### Results for crystals of space group P3m1 that contain nitrogen: effective electron mass and band gap

The table lists effective electron mass and band gap for 6 crystals of space group P3m1 that contain nitrogen, calculated with mBJ in VASP. Prior to these calculations, all structures had been relaxed with PBEsol. Mean atomic masses are derived from the formulas, not from the calculations.

```
crystal    mean atomic mass (u)  electron mass (mₑ)  band gap (eV)
YScAlN3                   33.81               0.380          1.254
YScInN3                   48.45               0.578          2.071
ScAl2InN4                 33.72               0.417          2.514
Sc2InN3                   41.13               0.392          2.764
AlGaInN3                  42.26               0.228          1.756
YScGaN3                   40.93               0.456          1.733
```

- Sorting the entries by band gap does not produce any clear trend in effective electron mass.
- Along the series YScAlN3 0.380 mₑ, YScGaN3 0.456 mₑ, YScInN3 0.578 mₑ, where one element moves down its group, the effective electron mass rises at each step.
- The mean effective electron mass is 0.342 mₑ among the 3 crystals that contain aluminium and 0.475 mₑ among the rest.